Table of band gaps for crystals that contain chlorine

The following table covers 18 crystals that contain chlorine. The band gaps given there were calculated in VASP 6.6.1 with SCAN. Before these calculations, the structures were relaxed with r2SCAN. The mean atomic mass follows from the formula alone and was not calculated.

```
crystal       structure  mean atomic mass (u)  band gap (eV)
AuCl           I4_1/amd                 116.2           1.92
Ba2PCl             R-3m                  85.3           1.44
CsCl          CsCl type                  84.2           5.91
HfCl2          fluorite                  83.1           0.00
Ba2NCl             R-3m                  81.0           1.25
CsRbPdBr3Cl3         C2                  74.5           0.87
LaScBr4Cl2           Pm                  71.8           2.79
Cs2SnCl6          Fm-3m                  66.4           3.15
Rb2PtCl6          Fm-3m                  64.3           2.20
Cs2ZrCl6          Fm-3m                  63.3           4.10
Cs2LiLaCl6        Fm-3m                  62.4           5.29
CsRbPdCl6         F-43m                  59.7           1.58
CsRbZrCl6         F-43m                  58.0           4.07
Rb2KAsCl6         Fm-3m                  49.8           3.72
K2SnCl6          P2_1/c                  45.5           3.31
K2SnCl6          P4/mnc                  45.5           3.17
Ca4CCl4          I4/mmm                  34.9           1.11
YH2Cl            P6/mmm                  31.6           0.66
```

The band gap is largest for CsCl and smallest for HfCl2, at 5.91 eV and 0.00 eV. As far as this table shows, the mean atomic mass gives no clear indication of the band gap. Taking separately the 7 crystals that contain caesium, I find a mean band gap of 3.57 eV, compared with 1.96 eV for the other crystals. I should add that these calculations say nothing about whether every one of these crystals can be made. Some are known only on paper.